**Electron affinity, ionisation energy and minimum direct gap of films that contain phosphorus**

The following table collects calculated values of the electron affinity, ionisation energy and minimum direct gap for 18 films that contain phosphorus. Each value was obtained with LDA, as implemented in GPAW. Structural relaxation preceded these calculations and was done with r2SCAN.

```
crystal           crystal structure    film  electron affinity (eV)  ionisation energy (eV)  minimum direct gap (eV)
BP(10-10)                  wurtzite  13.8 Å                   4.707                     5.1                      1.4
Al2PN(11-20)                    R3m   8.7 Å                   4.437                     5.2                      0.9
AlGeP(11-20)                   P3m1   3.9 Å                   4.223                     5.3                      1.2
BPS4(100)                       I-4   7.9 Å                   3.401                     5.3                      2.1
AlIn2AsP2(010)                   Cm  10.3 Å                   4.391                     5.4                      1.2
GaInP2(11-20)                   R3m  10.0 Å                   4.447                     5.4                      1.2
Cd2PCl(11-20)                  P3m1   8.6 Å                   4.801                     5.5                      0.7
AlGa2AsP2(11-20)               P3m1   7.9 Å                   4.401                     5.6                      1.4
Al2GaAs2P(010)                 Imm2   5.9 Å                   5.071                     5.6                      0.7
Al2GaAsP2(010)                 Imm2   9.8 Å                   4.743                     5.6                      1.1
AlGa2P3(100)                     C2  17.3 Å                   4.529                     5.6                      1.1
Ga4InP5(010)                     Cm   5.8 Å                   5.141                     5.6                      0.8
Al2Ga2AsP3(010)                  Cm   9.8 Å                   4.690                     5.6                      1.2
Al2AsP(11-20)                   R3m   5.9 Å                   5.261                     5.6                      0.3
OsP2(010)                      Pnnm  17.7 Å                   5.067                     5.7                      0.6
AlP(10-10)                 wurtzite  10.0 Å                   3.960                     5.7                      1.9
GaBP2(11-20)                    R3m   3.5 Å                   4.365                     5.8                      1.5
AlPO4(110)                   C222_1  10.2 Å                   3.182                     8.3                      5.2
```

The minimum direct gap ranges from 0.3 eV for Al2AsP(11-20) to 5.2 eV for AlPO4(110). A larger electron affinity usually goes together with a smaller minimum direct gap in this table. The tendency does not hold for BP(10-10) and Al2PN(11-20): BP(10-10) has the larger electron affinity, 4.707 eV against 4.437 eV, but a larger minimum direct gap, 1.4 eV against 0.9 eV. The tendency is broken once more by AlGa2AsP2(11-20) in comparison with AlGeP(11-20). Of the two, AlGa2AsP2(11-20) shows the larger electron affinity, 4.401 eV as opposed to 4.223 eV. Its minimum direct gap of 1.4 eV is larger than that of AlGeP(11-20), which is 1.2 eV.